The table below lists the elastic constant C11 and effective hole mass of 7 crystals of three elements, all calculated with WC in SIESTA.

<table>
<tr><th>crystal</th><th>C11 (GPa)</th><th>hole mass (mₑ)</th></tr>
<tr><td>ZnHgS2 (P6_3mc)</td><td>82.16</td><td>0.2</td></tr>
<tr><td>HgPbS2 (P3m1)</td><td>67.02</td><td>0.7</td></tr>
<tr><td>Y2GaN3 (I4/mmm)</td><td>305.82</td><td>0.3</td></tr>
<tr><td>Sr2TiO4 (I4/mmm)</td><td>271.21</td><td>1.4</td></tr>
<tr><td>Al2SbAs (R3m)</td><td>110.49</td><td>0.2</td></tr>
<tr><td>CaLiSb (P4/nmm)</td><td>88.27</td><td>0.3</td></tr>
<tr><td>BaLi2Se2 (I4/mmm)</td><td>91.56</td><td>0.5</td></tr>
</table>

The elastic constant C11 is highest for Y2GaN3, at 305.82 GPa, and lowest for HgPbS2, at 67.02 GPa. Knowing the elastic constant C11 of a crystal here tells us little about its effective hole mass.